## Density of states near the Fermi level, change in volume per atom and distance to the site's neighbours of point defects in crystals that contain indium

Below are the density of states near the Fermi level, change in volume per atom and distance to the site's neighbours for 8 point defects in crystals that contain indium. All values were calculated with PBE using VASP.

```
crystal     crystal structure                      defect  DOS within 0.4 eV of the Fermi level (states/eV per atom)  change in volume (%)  mean distance to neighbours (Å)
AlInSbP                  P3m1                    11.1% Mg                                                      0.128                -1.286                           2.6615
Zr2InCo2               P4/mbm                    8.33% Na                                                      1.014                 0.509                           2.8114
GaInBi2                  R-3m  Cd-doped, cell of 28 atoms                                                      0.583                -0.436                           3.1285
InAlSb2                  Pmm2  Zn-doped, cell of 32 atoms                                                      0.384                -1.511                           3.0388
InTl                     R-3m                    12.5% Cd                                                      0.490                -1.914                           3.4112
In2AsN                   P3m1                      25% Si                                                      0.182                 6.868                           2.6041
InN                 rock salt  Mn-doped, cell of 32 atoms                                                      0.096                -1.388                           2.2577
Mn2AlInGe2               P4mm                      25% Si                                                      0.526                -2.151                           2.6770
```

A higher density of states near the Fermi level mostly goes with a larger distance to the site's neighbours in this table. Against this tendency, Zr2InCo2 with 8.33% Na has a higher density of states near the Fermi level than InTl with 12.5% Cd (1.014 states/eV per atom against 0.490 states/eV per atom) and still a smaller distance to the site's neighbours (2.8114 Å against 3.4112 Å). The density of states near the Fermi level ranges from 0.096 states/eV per atom for Mn-doped InN to 1.014 states/eV per atom for Zr2InCo2 with 8.33% Na.